**Formation energies, calculated for crystals of space group Imm2**

For 8 crystals of space group Imm2, formation energies were calculated with r2SCAN in GPAW 26.7.0, and the table gives the results. Mean atomic mass needs no calculation and is derived from the formula.

```
crystal      formation energy (eV/atom)  mean atomic mass (u)
Al5AsP4                          -0.728                    33
MgZn2O3                          -2.029                    34
ZrHf3NbC3N2                      -1.385                    78
AlGa2Sb2As                       -0.320                    81
In3SbAsP                         -0.310                    95
AlWMo2                           -0.074                   101
Zn2Hg3Te5                        -0.354                   137
AuPd                             -0.079                   152
```

Crystals with a higher formation energy mostly have a higher mean atomic mass as well. In3SbAsP and Zn2Hg3Te5 go against this tendency. The formation energy of In3SbAsP is -0.310 eV/atom and that of Zn2Hg3Te5 is -0.354 eV/atom, but the mean atomic mass of In3SbAsP, 95 u, is lower than that of Zn2Hg3Te5, 137 u. Of all entries, AlWMo2 has the highest formation energy (-0.074 eV/atom) and MgZn2O3 the lowest (-2.029 eV/atom).